Calculated volume per atom and density of crystals that contain indium

Using PBE as implemented in VASP, we computed the volume per atom and density of 17 crystals that contain indium. The table below summarizes these values. The mean atomic mass listed here is fixed by the formula and is therefore not an outcome of the calculations.

```
crystal             volume per atom (Å³)  density (g/cm³)  mean atomic mass (u)
Al5Ga4In2BP12 (P1)                 20.78            3.416                  42.7
Ga3InN4 (Pm-3m)                    10.75            7.338                  47.5
Ga2InN3 (R-3m)                     13.58            6.038                  49.4
Ga3InP4 (I-42m)                    22.15            4.197                  56.0
Ga3InP4 (P-43m)                    22.20            4.188                  56.0
InO (P6/mmm)                       25.38            4.280                  65.4
In3PN2 (C2/m)                      16.79            6.650                  67.2
InP (rock salt)                    21.26            5.694                  72.9
InAgS (P4/mmm)                     29.26            4.819                  84.9
TiIn2 (P4/mmm)                     22.13            6.941                  92.5
InCd4O (P4/mmm)                    21.35            7.524                  96.7
InSe (C2)                          27.11            5.935                  96.9
In2SbAs (P-4m2)                    33.14            5.340                 106.6
In3Sb2 (Pn-3m)                     36.05            5.417                 117.6
InSb3 (P4/mmm)                     32.89            6.060                 120.0
Cs4In (P-43m)                      97.63            2.199                 129.3
TaIn2 (fluorite)                   25.47            8.923                 136.9
```

The largest volume per atom in the table belongs to Cs4In (97.63 Å³), and the smallest belongs to Ga3InN4 (10.75 Å³). The volume per atom and the mean atomic mass largely move together, so a larger volume per atom mostly comes with a higher mean atomic mass.

An exception is InO: its volume per atom is larger than that of InCd4O (25.38 Å³ against 21.35 Å³), yet its mean atomic mass is lower (65.4 u against 96.7 u). Averaged over the 3 crystals that contain nitrogen, the volume per atom is 13.71 Å³, compared with 31.20 Å³ for the remaining ones. With PBE, calculated volumes are usually a little larger than measured ones, so the densities come out slightly low.